The numbers in this table are calculated, not measured: band gaps for 16 crystals that contain magnesium, from G0W0@PBE runs in ABINIT. All geometries had been relaxed with LDA before this step. For the mean atomic mass, the formula is all we need, so it isn't a result of the calculations.

\begin{tabular}{lrr}
\hline
crystal & band gap (eV) & mean atomic mass (u) \\
\hline
KMgSb (P4/nmm) & 2.17 & 61.72 \\
MgH2 (rutile) & 5.79 & 8.77 \\
MgZnO2 (P-4m2) & 3.87 & 30.42 \\
MgZnO2 (P4/mmm) & 3.38 & 30.42 \\
MgO (zinc blende) & 5.99 & 20.15 \\
MgHfO3 (P4mm) & 3.38 & 50.16 \\
MgTe (P6\_3/mmc) & 1.62 & 75.95 \\
MgO (rock salt) & 7.65 & 20.15 \\
MgZnF4 (Cmmm) & 9.11 & 27.61 \\
MgSnO3 (P4mm) & 2.84 & 38.20 \\
MgTe (zinc blende) & 3.85 & 75.95 \\
MgTiO3 (P4mm) & 4.48 & 24.03 \\
MgZrO3 (P4mm) & 3.46 & 32.71 \\
MgBe2N2 (P-3m1) & 5.76 & 14.07 \\
Mg3SeS2 (P-3m1) & 3.26 & 36.00 \\
Mg2TeS (P3m1) & 2.90 & 52.07 \\
\hline
\end{tabular}

- There is a general tendency for a larger band gap to come with a lower mean atomic mass.
- MgTe (zinc blende) and MgSnO3 don't fit this. The band gap of MgTe (zinc blende) is larger (3.85 eV vs. 2.84 eV), but its mean atomic mass of 75.95 u is higher than the 38.20 u of MgSnO3.
- Likewise for MgZnF4 and MgBe2N2: with 9.11 eV against 5.76 eV, MgZnF4 has the larger band gap, yet MgZnF4 is the one whose mean atomic mass is higher (27.61 u vs. 14.07 u).
- MgZnF4 comes out with the largest band gap, 9.11 eV. The smallest band gap belongs to MgTe (P6_3/mmc), at 1.62 eV.
- MgZnO2 (P-4m2) and MgTe (zinc blende) sit side by side in band gap, at 3.87 eV and 3.85 eV, but come apart in mean atomic mass, at 30.42 u and 75.95 u.